Listed below are 11 oxygen vacancies in crystals that contain oxygen, each with its maximum gap near the Fermi level and defect formation energy as calculated with PBEsol in VASP.

| crystal | crystal structure | defect | max. gap near the Fermi level (eV) | defect formation energy (eV) |
|---|---|---|---|---|
| Sc3AlO6 | R3 | O vacancy (site 2 of 2), cell of 39 atoms | 2.798 | 6.7 |
| Mg2HfSiO6 | R3 | O vacancy (1-fold site), cell of 39 atoms | 2.511 | 6.6 |
| LaAlO3 | R-3c | O vacancy, cell of 39 atoms | 2.163 | 6.4 |
| Al2O3 | R3m | O vacancy (site 1 of 3), cell of 34 atoms | 3.325 | 5.7 |
| ScInO3 | P6_3/mmc | O vacancy (4-fold site), cell of 29 atoms | 1.163 | 4.7 |
| TaVAl2O8 | Cm | O vacancy (site 5 of 8), cell of 35 atoms | 2.149 | 4.6 |
| MgZnO2 | Cm | O vacancy (next to 1 Mg and 3 Zn), +3% biaxial strain in the (11-20) plane, cell of 31 atoms | 1.992 | 4.4 |
| MgZn4O5 | Cm | O vacancy (site 3 of 5), cell of 29 atoms | 2.052 | 3.8 |
| LiCoO2 | R-3m | O vacancy, cell of 27 atoms | 0.810 | 3.4 |
| TiO2 | Fd-3m | O vacancy, cell of 23 atoms | 2.704 | 1.7 |
| NaClO4 | Cmcm | O vacancy (site 2 of 2), cell of 35 atoms | 5.323 | 0.4 |

Here the maximum gap near the Fermi level and the defect formation energy appear to vary independently of each other. With 5.323 eV, the O vacancy in NaClO4 has the largest maximum gap near the Fermi level in the table, and the O vacancy in LiCoO2 has the smallest, at 0.810 eV.

The energies listed are for neutral defects, with atoms exchanged with the pure elements.